# Data for films with (110) faces that contain phosphorus: calculated band gap, mean nearest-neighbour distance and electron affinity

The following data cover 11 films with (110) faces that contain phosphorus. For each, the table gives the band gap, mean nearest-neighbour distance and electron affinity, calculated with LDA in VASP.

| crystal | crystal structure | film | band gap (eV) | mean nearest-neighbour distance (Å) | electron affinity (eV) |
|---|---|---|---|---|---|
| GaPO4(110) | C222_1 | 4.8 Å | 4.4 | 1.5880 | 4.246 |
| Si6PN5O3(110) | – | 14 Å, P at the surface | 1.9 | 1.6874 | 4.111 |
| BP(110) | zinc blende | 7.9 Å | 0.4 | 1.9099 | 5.438 |
| AlP(110) | zinc blende | 3.8 Å | 2.2 | 2.2793 | 4.017 |
| ZnSnP2(110) | I-42d | 7.9 Å | 0.6 | 2.3551 | 4.745 |
| Ga2SbP(110) | – | 9 Å, P at the surface | 0.3 | 2.4304 | 4.699 |
| InP(110) | – | 12 Å, P at the surface | 1.0 | 2.5055 | 4.283 |
| In3AsP2(110) | – | 12 Å, As at the surface | 0.9 | 2.5178 | 4.196 |
| In3SbP2(110) | – | 12 Å, Sb at the surface | 0.3 | 2.5398 | 4.090 |
| In2SbP(110) | – | 9 Å, P at the surface | 0.5 | 2.6138 | 4.538 |
| In5Sb3P2(110) | – | 11 Å, P at the surface | 0.3 | 2.6570 | 4.602 |

For the 4 crystals that contain antimony, the mean band gap comes to 0.3 eV. The remaining crystals give a mean of 1.6 eV. Broadly, the band gap moves against the mean nearest-neighbour distance: a larger mean nearest-neighbour distance mostly goes with a smaller band gap. One exception is InP(110). Its mean nearest-neighbour distance is larger than that of BP(110) (2.5055 Å against 1.9099 Å), yet its band gap is larger (1.0 eV against 0.4 eV).